### A look at Poisson's ratio, lattice parameter a and band gap in crystals with the zinc-blende structure

Using VASP and PBE, we calculated the Poisson's ratio, lattice parameter a and band gap for 7 crystals with the zinc-blende structure, and the table shows the results. The average atomic mass comes from the chemical formula rather than from the calculations.

| crystal | Poisson's ratio | a (Å) | band gap (eV) | mean atomic mass (u) |
|---|---|---|---|---|
| HgSe | 0.3530 | 6.27 | 0.00 | 140 |
| GaSb | 0.2350 | 6.22 | 0.00 | 96 |
| InAs | 0.2775 | 6.19 | 0.00 | 95 |
| CdSe | 0.3576 | 6.20 | 0.49 | 96 |
| CuCl | 0.3994 | 5.43 | 0.53 | 49 |
| ScN | 0.3552 | 4.89 | 2.42 | 29 |
| RbF | 0.4228 | 6.29 | 4.67 | 52 |

Of all the crystals here, RbF has the highest Poisson's ratio (0.4228) and GaSb the lowest (0.2350). There is a clear tendency here for a higher Poisson's ratio to come with a larger band gap.

Not every crystal fits. CdSe has a Poisson's ratio of 0.3576 and ScN one of 0.3552, so the Poisson's ratio of CdSe is higher. Yet the band gap of CdSe is smaller: 0.49 eV against 2.42 eV. Although the Poisson's ratio of CdSe (0.3576) is close to that of ScN (0.3552), the two differ clearly in band gap: 0.49 eV for CdSe, 2.42 eV for ScN.